The table lists the shear modulus and elastic constant C12 of 12 crystals of space group R-3m, calculated with SevenNet-l3i5 in SevenNet.

```
crystal     shear modulus (GPa)  C12 (GPa)
Na2HCl                       12      20.30
NaTaAs2                      16      29.47
KInSe2                       15      29.64
GaInSb2                      13      34.69
YAgO2                        29      59.10
AgBiO2                       17      63.12
Al3GaAg4O8                   51      83.14
MnCdO2                       45      84.76
ZrHf                         23      86.86
Mg4Zn3O7                     78      99.07
Mg4Cd3O7                     65     101.17
Sc3AlCd2O8                   55     116.18
```

Elastic constant C12 and shear modulus mostly rise together: a higher elastic constant C12 usually means a higher shear modulus. An exception: the elastic constant C12 of GaInSb2 is higher than that of NaTaAs2 (34.69 GPa against 29.47 GPa), but its shear modulus is lower (13 GPa against 16 GPa). Average elastic constant C12 of the 7 crystals that contain oxygen: 86.65 GPa. Of the others: 40.19 GPa.